For 9 crystals with the cubic perovskite structure, the minimum direct gap, lattice parameter a and density were calculated with PW91 using GPAW 26.7.0, and the results are collected below. Keep in mind that the mean atomic mass comes straight from the formula, not from the calculations.

| crystal | minimum direct gap (eV) | mean atomic mass (u) | a (Å) | density (g/cm³) |
|---|---|---|---|---|
| CsCdBr3 | 1.0 | 97.01 | 5.60 | 4.58 |
| CsPbBr3 | 1.7 | 115.96 | 6.00 | 4.46 |
| LaAlO3 | 3.6 | 42.78 | 3.81 | 6.40 |
| KZnF3 | 5.4 | 32.29 | 4.10 | 3.88 |
| BaSnO3 | 1.0 | 60.81 | 4.17 | 6.97 |
| BaZrO3 | 3.4 | 55.31 | 4.22 | 6.12 |
| PbZrO3 | 2.4 | 69.28 | 4.17 | 7.92 |
| HfPbO3 | 2.4 | 86.74 | 4.16 | 9.98 |
| PbTiO3 | 1.6 | 60.61 | 3.96 | 8.08 |

In general, where the mean atomic mass is higher, the minimum direct gap is smaller, with some exceptions. CsPbBr3 does not fit this tendency. Its mean atomic mass is higher than that of BaSnO3 (115.96 u against 60.81 u), yet its minimum direct gap is larger (1.7 eV against 1.0 eV). Likewise, HfPbO3 does not follow the pattern relative to PbTiO3. Its mean atomic mass is higher (86.74 u, compared with 60.61 u for PbTiO3), and yet its minimum direct gap of 2.4 eV is larger than the value of 1.6 eV for PbTiO3.

The volumes here come from PW91, which usually makes them slightly too large and the densities slightly too small.